Calculated elastic constant C11, elastic constant C12 and effective hole mass for crystals that contain antimony

Here we list elastic constant C11, elastic constant C12 and effective hole mass for 9 crystals that contain antimony. The calculations used PBEsol and were run in the unnamed plane-wave code.

| crystal | structure | C11 (GPa) | C12 (GPa) | hole mass (mₑ) |
|---|---|---|---|---|
| Al4GeSb2Te | I-42m | 79.56 | 40.5 | 0.19 |
| AgSbS2 | R3m | 81.18 | 42.2 | 0.58 |
| Al4GeSb2Se | I-42m | 82.41 | 43.2 | 0.20 |
| Al2GaInSb4 | P-4m2 | 92.01 | 21.8 | 0.09 |
| Al4SbAs3 | P-43m | 99.47 | 49.9 | 0.20 |
| Al7Sb2As4P | R3m | 121.23 | 41.8 | 0.25 |
| AlGaSbP | R3m | 124.12 | 41.0 | 0.15 |
| Ca6BiSbN2 | Fm-3m | 130.08 | 25.9 | 0.12 |
| ZrTiCo2Sb2 | P-4m2 | 260.91 | 113.1 | 1.15 |

ZrTiCo2Sb2 has the highest elastic constant C12 in the table, 113.1 GPa. Al2GaInSb4 has the lowest elastic constant C12, 21.8 GPa. As a rule of thumb, a higher elastic constant C12 comes with a larger effective hole mass in this table. Some crystals do not follow it. Compare Al4SbAs3 and AgSbS2. Al4SbAs3 has the higher elastic constant C12, 49.9 GPa against 42.2 GPa. But its effective hole mass is smaller, 0.20 mₑ against 0.58 mₑ.